We calculate the formation energy, mean nearest-neighbour distance and density of 12 crystals that contain germanium with rev-vdW-DF2, using VASP, and collect the results in the table below. The column for the mean atomic mass follows from each formula and needs no calculation.

| crystal | structure | mean atomic mass (u) | formation energy (eV/atom) | mean nearest-neighbour distance (Å) | density (g/cm³) |
|---|---|---|---|---|---|
| Ge2SnPbTe5 | P3m1 | 123.24 | −0.15 | 2.9684 | 6.8 |
| In3Ge2BiTe8 | Pm | 122.82 | −0.20 | 2.9415 | 6.7 |
| MnGa2GeTe5 | P3m1 | 100.56 | −0.14 | 2.7532 | 6.3 |
| GeBiSb3Se7 | P3m1 | 99.97 | −0.29 | 2.8470 | 6.2 |
| Ge2BiSb3Se8 | R3m | 96.52 | −0.27 | 2.8082 | 6.1 |
| Sc2GeTe4 | R-3m | 96.13 | −0.29 | 2.8206 | 5.3 |
| Ge2TeSe | Pmn2_1 | 87.96 | −0.14 | 2.6693 | 5.6 |
| GeSeS | P6_3mc | 61.22 | −0.21 | 2.4952 | 4.8 |
| In2Ge2S5 | P-3m1 | 59.47 | −0.52 | 2.6240 | 4.6 |
| SiGe3S8 | I-42m | 41.87 | −0.48 | 2.2158 | 3.2 |
| Zr2Si4GeC5 | P3m1 | 35.62 | −0.08 | 1.9954 | 4.5 |
| Si3GeC2 | P3m1 | 30.15 | 0.12 | 1.9807 | 3.6 |

Among the crystals, Ge2SnPbTe5 reaches the largest mean nearest-neighbour distance with 2.9684 Å, while Si3GeC2 shows the smallest mean nearest-neighbour distance with 1.9807 Å. Crystals with a higher mean atomic mass mostly have a larger mean nearest-neighbour distance as well. A comparison of MnGa2GeTe5 and Sc2GeTe4 runs against this tendency. MnGa2GeTe5 has the higher mean atomic mass of the two (100.56 u against 96.13 u), while its mean nearest-neighbour distance (2.7532 Å) is smaller than that of Sc2GeTe4 (2.8206 Å).

Calculations of this kind leave open whether each crystal can actually be made, and some of the crystals exist only on paper.